### Calculated ionisation energy, minimum direct gap and electron affinity of sheets that contain tellurium

The table collects calculated ionisation energy, minimum direct gap and electron affinity for 9 sheets that contain tellurium. The method was PBEsol+D3, and the program GPAW. The geometries were not relaxed with the method used here but beforehand with PBE+D3(BJ).

```
crystal	form	ionisation energy (eV)	minimum direct gap (eV)	electron affinity (eV)
InTe	2 layers	4.9	1.020	3.92
Bi2Sb4Te9	2 layers	4.7	0.498	4.19
Sb2Te3	3 layers	4.5	0.275	4.21
Bi3SbTe6	2 layers	4.8	0.547	4.23
Sb2Te2Se	2 layers	4.6	0.448	4.24
As2Te3	2 layers	4.7	0.568	4.25
BiSbTe2Se	turned 180°, Te over Sb	4.8	0.573	4.30
BiSbTeSe2	parallel, Se over Se	5.5	0.865	4.81
Bi2TeSe2	3 layers	5.5	0.564	4.93
```

As a rule, though not always, the crystals whose ionisation energy is higher are also those whose minimum direct gap is larger. An exception is Bi3SbTe6: its ionisation energy is higher than that of As2Te3 (4.8 eV against 4.7 eV), yet its minimum direct gap is smaller (0.547 eV against 0.568 eV). Another counter-example is provided by Bi2TeSe2 and BiSbTe2Se. Of the two, Bi2TeSe2 has the higher ionisation energy (5.5 eV against 4.8 eV), but its minimum direct gap (0.564 eV) is smaller than that of BiSbTe2Se (0.573 eV). The minimum direct gap ranges from 0.275 eV for Sb2Te3 to 1.020 eV for InTe.